This entry covers 8 crystals that contain potassium. Their volume per atom, minimum optical phonon frequency, maximum zone-centre phonon frequency without LO shift and band gap come from PBE calculations run in VASP.

| crystal | structure | volume per atom (Å³) | min. optical phonon at Γ (cm⁻¹) | max. phonon at Γ, no LO shift (cm⁻¹) | band gap (eV) |
|---|---|---|---|---|---|
| K2PdC2 | P-3m1 | 24.673 | 51 | 1816 | 1.383 |
| K5PS4Cl2 | Amm2 | 32.137 | 47 | 519 | 2.774 |
| KIn2PC | P4mm | 26.297 | 59 | 362 | 0.000 |
| KZnP | P6_3/mmc | 24.962 | 53 | 307 | 0.844 |
| K2Ge2SbP | P3m1 | 29.541 | 38 | 297 | 0.000 |
| Rb3K3Cu2O2 | P-4m2 | 33.278 | 29 | 267 | 0.237 |
| K2Mg2BiSb | P4mm | 33.529 | 63 | 250 | 0.784 |
| KCdCl3 | cubic perovskite | 29.049 | -32 | 233 | 1.789 |

The band gap and the minimum optical phonon frequency vary largely independently of each other across the table.

Volumes calculated with PBE tend to be a little larger than measured ones, which makes the densities a little too low. If a phonon frequency below is negative, read it as imaginary. That is a sign the structure, in this form, is not stable.